**Calculated minimum direct gap, surface energy and electron affinity for films that contain selenium**

For 10 films that contain selenium, minimum direct gap, surface energy and electron affinity were calculated with LDA using GPAW. The results are listed below.

```
crystal,crystal structure,film,minimum direct gap (eV),surface energy (J/m²),electron affinity (eV)
Zn4SeS3(11-20),P3m1,9.5 Å,2.3,0.551,3.78
Cd2SeS(100),Pmn2_1,6.3 Å,1.8,0.467,4.32
Zn2CdSe3(11-20),P3m1,8.1 Å,1.6,0.445,4.23
CdSe(10-10),wurtzite,11.1 Å,1.0,0.389,4.75
Ge2SnTe2Se(11-20),P3m1,4.1 Å,0.7,0.366,4.18
Cd2TeSe(11-20),P3m1,6.6 Å,1.7,0.354,4.11
TlSe(101),I4/mcm,5.2 Å,0.8,0.352,4.12
ZnHgTeSe(11-20),R3m,6.4 Å,1.2,0.276,4.26
Ge2Sb2Se5(010),Cm,5.6 Å,0.9,0.217,3.87
Hg2TeSe(11-20),P3m1,8.8 Å,0.8,0.215,4.61
```

Of all entries, CdSe(10-10) shows the largest electron affinity and Zn4SeS3(11-20) the smallest: 4.75 eV against 3.78 eV. Across these crystals, minimum direct gap and electron affinity vary without a clear connection.